# A worked example: formation energy and band gap in crystals of two elements

We calculated the formation energy and band gap of 16 crystals of two elements with r2SCAN+D3(BJ), running the calculations in VASP. The table gathers the results. Unlike the other values, the mean atomic mass is simply worked out from the formula of each crystal.

\begin{tabular}{lrrrr}
\hline
crystal & structure & mean atomic mass (u) & formation energy (eV/atom) & band gap (eV) \\
\hline
Al2O3 & R-3 & 20.39 & -3.334 & 7.05 \\
NbF5 & I4/m & 31.32 & -3.269 & 4.93 \\
LiCl & CsCl type & 21.20 & -1.833 & 5.57 \\
ZrBr4 & P2/c & 82.17 & -1.823 & 3.14 \\
ZrI4 & P2/c & 119.76 & -1.365 & 2.10 \\
Sr2N & R-3m & 63.08 & -0.752 & 0.00 \\
PCl5 & P4/nmm & 34.70 & -0.730 & 1.57 \\
CdSe & P3\_221 & 95.69 & -0.656 & 0.89 \\
BaGe2 & CdI2 type & 94.20 & -0.624 & 0.00 \\
TiTe3 & P2\_1/m & 107.67 & -0.580 & 0.00 \\
Bi2S3 & C2/m & 102.83 & -0.421 & 1.01 \\
RuS2 & CdI2 type & 55.06 & -0.342 & 0.00 \\
CuSe & Pmmn & 71.26 & -0.066 & 0.00 \\
WSe3 & P6/mmm & 105.19 & 0.197 & 0.00 \\
SiC & Cmmm & 20.05 & 0.256 & 0.00 \\
Ba2C & R-3m & 95.56 & 0.444 & 0.00 \\
\hline
\end{tabular}

Sort the rows by formation energy and the band gap mostly drops as you go, so a higher formation energy usually means a smaller band gap. Bi2S3 and Sr2N run against this tendency. Bi2S3 has the higher formation energy of the two (-0.421 eV/atom and -0.752 eV/atom), while its band gap is larger (1.01 eV and 0.00 eV). Scanning the formation energy column, you will find the largest value for Ba2C, at 0.444 eV/atom, and the smallest for Al2O3, at -3.334 eV/atom.